# Point defects in crystals that contain silicon: distance to the site's neighbours and change in volume per atom

I ran r2SCAN+D3(BJ)-ATM calculations in the unnamed code on 17 point defects in crystals that contain silicon, and the table below collects their distance to the site's neighbours and change in volume per atom.

| crystal | crystal structure | defect | mean distance to neighbours (Å) | change in volume (%) |
|---|---|---|---|---|
| HfSiO4 | I4_1/amd | 25% V | 2.12 | -2.58 |
| Si3C | Imm2 | 3.33% B | 1.71 | -2.41 |
| ScZnSi | P-6m2 | 8.33% Ti | 2.85 | -1.38 |
| Ba3SiO5 | I4/mcm | B-doped, cell of 72 atoms | 1.51 | -1.02 |
| WMo2Si6 | C222 | Ga-doped, cell of 36 atoms | 2.63 | 0.52 |
| TaW2Si6 | C2/m | Sc-doped, cell of 45 atoms | 2.69 | 0.66 |
| WSi2 | P6_222 | Ge-doped, cell of 27 atoms | 2.64 | 0.69 |
| SrCu2SiS4 | I-42m | Ge-doped, cell of 32 atoms | 2.21 | 0.83 |
| SiC | R3m | 12.5% Cu | 1.97 | 1.01 |
| PdPtSi2 | P2_1/m | In-doped, −3% biaxial strain in the (010) plane, cell of 32 atoms | 2.71 | 1.29 |
| HfPtSi | Pnma | 25% Au | 2.54 | 1.45 |
| SrSiO3 | cubic perovskite | Ge-doped, cell of 40 atoms | 1.89 | 1.50 |
| Ag2HgSiS4 | I-42m | Sb-doped, cell of 32 atoms | 2.69 | 1.67 |
| SiS2 | P2_1/c | Sn-doped, cell of 36 atoms | 2.40 | 2.27 |
| SiGe5N8 | Pm | Bi-doped, cell of 28 atoms | 2.13 | 4.19 |
| Ti3IrSi4 | Pm | 12.5% Bi | 2.91 | 8.57 |
| Si7SnC8 | F-43m | 12.5% As | 2.26 | 9.16 |

I find the largest distance to the site's neighbours for Ti3IrSi4 with 12.5% Bi (2.91 Å) and the smallest for B-doped Ba3SiO5 (1.51 Å). The change in volume per atom does not follow the distance to the site's neighbours in any clear way here. The distance to the site's neighbours hardly differs between HfSiO4 with 25% V (2.12 Å) and Bi-doped SiGe5N8 (2.13 Å), while the change in volume per atom does, at -2.58 % against 4.19 %.